We calculated outward shift of the neighbours, density of states near the Fermi level and maximum shift of a host atom for 8 point defects in crystals that contain silicon. The method was PBE and the program was Quantum ESPRESSO 7.5. The results are collected in the table below.

| crystal | crystal structure | defect | mean outward shift of neighbours (Å) | DOS within 0.4 eV of the Fermi level (states/eV per atom) | max. shift of a host atom (Å) |
|---|---|---|---|---|---|
| Si5C | C2/m | Si vacancy (site 4 of 5), cell of 23 atoms | -0.5 | 0.20 | 1.61 |
| SrHfRu2Si2 | P4mm | Ru-on-Hf antisite, cell of 24 atoms | 0.0 | 0.64 | 0.28 |
| WMoSi2 | P-6m2 | Si vacancy, cell of 35 atoms | 0.0 | 0.51 | 0.10 |
| ScNi2Si2 | I4/mmm | Ni-on-Si antisite, cell of 25 atoms | 0.0 | 0.68 | 0.04 |
| Cr3Si | Pm-3n | Si-on-Cr antisite, cell of 32 atoms | 0.0 | 0.72 | 0.02 |
| NiSi2 | fluorite | Ni-on-Si antisite, cell of 24 atoms | 0.1 | 0.33 | 0.12 |
| TaSiC2 | P3m1 | Ta-on-Si antisite (site 1 of 3), cell of 36 atoms | 0.1 | 0.35 | 0.20 |
| Si5Ge2C3 | P3m1 | Si-on-C antisite (site 2 of 3), cell of 30 atoms | 0.3 | 0.23 | 0.51 |

For the maximum shift of a host atom, the two ends of the range are the Si vacancy in Si5C and the Si-on-Cr antisite in Cr3Si. The Si vacancy in Si5C sits at the top with 1.61 Å, and the Si-on-Cr antisite in Cr3Si sits at the bottom with 0.02 Å. Sorting the rows by density of states near the Fermi level reveals a pattern. Crystals whose density of states near the Fermi level is higher tend to have a maximum shift of a host atom that is smaller, though not in every case. The tendency does not hold everywhere. Take the Ru-on-Hf antisite in SrHfRu2Si2 and the Ni-on-Si antisite in NiSi2. The density of states near the Fermi level of the Ru-on-Hf antisite in SrHfRu2Si2 is 0.64 states/eV per atom and that of the Ni-on-Si antisite in NiSi2 is 0.33 states/eV per atom, so the Ru-on-Hf antisite in SrHfRu2Si2 has the higher density of states near the Fermi level. Even so, the maximum shift of a host atom of the Ru-on-Hf antisite in SrHfRu2Si2 is larger than that of the Ni-on-Si antisite in NiSi2, 0.28 Å compared with 0.12 Å. Averaged over the 3 crystals that contain carbon, the maximum shift of a host atom is 0.77 Å. Averaged over all other crystals, it is 0.11 Å.